### Computed formation energy, mean nearest-neighbour distance, density and minimum direct gap of crystals of three elements

Below you will find 17 crystals of three elements with their formation energy, mean nearest-neighbour distance, density and minimum direct gap, all of them computed with PBEsol in VASP.

\begin{tabular}{lrrrrr}
\hline
crystal & structure & formation energy (eV/atom) & mean nearest-neighbour distance (Å) & density (g/cm³) & minimum direct gap (eV) \\
\hline
Si3GeO8 & R3m & -2.5394 & 1.62 & 2.190 & 4.8 \\
HfSi2O6 & C2 & -3.0330 & 1.66 & 3.927 & 5.3 \\
Ge3SnO8 & C2 & -1.6178 & 1.77 & 4.228 & 2.8 \\
TiGe3O8 & P-43m & -1.6651 & 1.93 & 5.913 & 1.2 \\
Zr3SiO8 & P-4m2 & -3.0650 & 1.99 & 5.609 & 1.7 \\
GaB3P4 & Cm & -0.2584 & 2.00 & 3.492 & 0.7 \\
Na2Be3S4 & P-6m2 & -0.9371 & 2.21 & 1.866 & 2.3 \\
Al3As2P & P6\_3mc & -0.4681 & 2.41 & 3.282 & 1.8 \\
MgZn5Se6 & P3m1 & -0.7475 & 2.45 & 4.964 & 1.3 \\
Ca2ZnP2 & I4/mmm & -0.8333 & 2.45 & 2.742 & 1.1 \\
Ga3AlAs4 & Pmm2 & -0.3432 & 2.45 & 4.889 & 0.8 \\
Li4MgP2 & R-3m & -0.5503 & 2.46 & 1.449 & 0.8 \\
LaAlP2 & P3m1 & -0.5928 & 2.48 & 3.504 & 0.9 \\
Na3AgO & Pm-3m & -0.6302 & 2.49 & 3.294 & 0.6 \\
MgGeSb2 & Pna2\_1 & -0.0252 & 2.68 & 4.525 & 0.4 \\
ZrRuTe & half-Heusler & -0.7304 & 2.70 & 8.719 & 1.2 \\
K4PCl & P-6m2 & -0.7200 & 3.17 & 2.007 & 0.5 \\
\hline
\end{tabular}

Of all the crystals here, K4PCl has the largest mean nearest-neighbour distance (3.17 Å), while Si3GeO8 has the smallest (1.62 Å). The mean nearest-neighbour distance and the minimum direct gap mostly move in opposite directions here: when the mean nearest-neighbour distance is larger, the minimum direct gap tends to be smaller. Compare ZrRuTe and GaB3P4: the mean nearest-neighbour distance is larger for ZrRuTe (2.70 Å, against 2.00 Å), but the minimum direct gap is larger (1.2 eV, against 0.7 eV).